The 8 crystals with the antifluorite structure in the following table were each treated with PBEsol in VASP 6.6.1, and the table shows the calculated lattice parameter a and Young's modulus.

| crystal | a (Å) | Young's modulus (GPa) |
|---|---|---|
| Ir2P | 5.54 | 281.58 |
| Cu2Ge | 5.60 | 57.93 |
| Mg2Cu | 6.22 | 37.87 |
| Rb2O | 6.70 | 26.73 |
| Rb2S | 7.68 | 20.89 |
| Rb2Se | 7.96 | 18.30 |
| Rb2Te | 8.44 | 14.84 |
| Hg2Ge | 6.58 | 7.72 |

Crystals with a higher Young's modulus tend to have a smaller lattice parameter a, although the trend is not perfect. The trend does not hold everywhere. Compare Rb2S and Hg2Ge, with a Young's modulus of 20.89 GPa and 7.72 GPa respectively. Although Rb2S has the higher Young's modulus, its lattice parameter a of 7.68 Å is larger than the 6.58 Å found for Hg2Ge.

The highest Young's modulus here is that of Ir2P, 281.58 GPa, and the lowest is found for Hg2Ge, 7.72 GPa. The series Rb2O 26.73 GPa, Rb2S 20.89 GPa, Rb2Se 18.30 GPa, Rb2Te 14.84 GPa differs in one element only, taken successively down its group. Along it, the Young's modulus falls each time.